### Calculated elastic constant C12 and elastic constant C13 of crystals of space group P-6m2

The following table contains elastic constant C12 and elastic constant C13 for 7 crystals of space group P-6m2. The values were calculated with the chgnet package at the CHGNet 0.3.0 level.

| crystal | C12 (GPa) | C13 (GPa) |
|---|---|---|
| Sc2NiSnO6 | 209.6 | 111 |
| MnIn2FeO6 | 122.9 | 99 |
| Au3Pd | 119.8 | 106 |
| Ni3GeS4O | 113.7 | 66 |
| Ti3GeS4O | 90.4 | 23 |
| V3GeS4O | 58.6 | 70 |
| BaSrMn2O6 | 54.6 | 29 |

Crystals with a higher elastic constant C13 tend to have a higher elastic constant C12 as well. Against this trend, the elastic constant C12 of Au3Pd (119.8 GPa) is lower than that of MnIn2FeO6 (122.9 GPa), even though the elastic constant C13 of Au3Pd (106 GPa) is higher than that of MnIn2FeO6 (99 GPa). Among the crystals listed, Sc2NiSnO6 has the highest elastic constant C12, at 209.6 GPa, and BaSrMn2O6 the lowest, at 54.6 GPa.